### Calculated net spin moment per atom and formation energy of crystals of three elements

The table below gives calculated net spin moment per atom and formation energy for 18 crystals of three elements, obtained with PBE as implemented in VASP 6.6.1.

```
crystal                net moment per atom (μB)  formation energy (eV/atom)
ZrCr4In8 (Fmm2)                            0.00                        0.25
FeCo2C (Pnma)                              1.00                        0.09
LaMn4C (Amm2)                              0.00                        0.08
FeCoPd (P3m1)                              1.61                        0.07
CoPd3B2 (Fmm2)                             0.19                       −0.02
Mn5Ga3B (P6_3/mcm)                         1.30                       −0.12
Y3Fe13Si2 (P6/mmm)                         1.37                       −0.20
V5Mn2B7 (Cmmm)                             0.00                       −0.20
Mg8Cr2Ir15 (C2/m)                          0.00                       −0.22
LaIn4Co (Cmcm)                             0.00                       −0.32
CrWN2 (P-3m1)                              0.03                       −0.34
Hf3AlNi2 (Fd-3m)                           0.00                       −0.45
MnCdSe2 (P3m1)                             1.25                       −0.50
Hf4Mn7Si6 (Im-3m)                          0.59                       −0.52
TlFeO3 (R-3c)                              0.61                       −0.88
DyPtBi (half-Heusler)                      1.61                       −0.94
TaVN2 (P4/mmm)                             0.28                       −0.95
MnZnO2 (I4_1/amd)                          1.24                       −1.27
```

The values of formation energy span from −1.27 eV/atom (MnZnO2) up to 0.25 eV/atom (ZrCr4In8). Across these entries, net spin moment per atom does not follow formation energy in any obvious way. Although their formation energy is almost identical, −0.94 eV/atom for DyPtBi and −0.95 eV/atom for TaVN2, the two differ markedly in net spin moment per atom: 1.61 μB against 0.28 μB.